Calculations with PBEsol, carried out in SIESTA, gave the electron affinity, band gap and ionisation energy of 7 films that contain carbon shown in the table. These calculations were performed on structures previously relaxed with r2SCAN.

```
crystal          crystal structure             film  electron affinity (eV)  band gap (eV)  ionisation energy (eV)
Al2CO(11-20)                 P-6m2            8.6 Å                   2.781           2.32                    5.10
SiC(11-20)                wurtzite  9.2 Å, H-capped                   2.348           2.71                    5.06
LaBC(100)                     I4mm            8.0 Å                   1.216           0.58                    1.80
BaMgC2O6(11-20)               R-3m            5.0 Å                   1.962           4.14                    6.10
CO2(100)                  P4_12_12            6.0 Å                   3.622           4.65                    8.27
Si3C(11-20)                   P3m1            6.7 Å                   4.421           0.18                    4.60
SnC(110)               zinc blende  5.3 Å, H-capped                   2.375           2.29                    4.66
```

No clear relation between the electron affinity and the ionisation energy was found in this table.